Each row holds one of 9 crystals of space group P2/c. The columns give the formation energy, mean nearest-neighbour distance and band gap, calculated with PBEsol in the unnamed plane-wave code.

```
crystal    formation energy (eV/atom)  mean nearest-neighbour distance (Å)  band gap (eV)
ZnMoO4                         -1.847                                1.854          2.157
NbGaO4                         -2.394                                1.920          3.096
TaGaO4                         -2.502                                1.930          3.512
LuTaO4                         -3.293                                1.966          4.051
Mg2ZnSi2                        0.070                                2.540          0.000
CuAuPd                         -0.042                                2.629          0.000
CaCuAuSn2                      -0.431                                2.724          0.000
Mg2ZnPb2                        0.071                                2.821          0.000
InAg2Sn                         0.013                                2.906          0.000
```

The mean nearest-neighbour distance and the band gap tend to move in opposite directions. Where the mean nearest-neighbour distance is larger, the band gap is mostly smaller. LuTaO4 and ZnMoO4 go against this tendency. LuTaO4 has the larger mean nearest-neighbour distance of the two (1.966 Å against 1.854 Å). Yet its band gap is larger (4.051 eV against 2.157 eV). Among these crystals, the mean nearest-neighbour distance is largest for InAg2Sn (2.906 Å). It is smallest for ZnMoO4 (1.854 Å).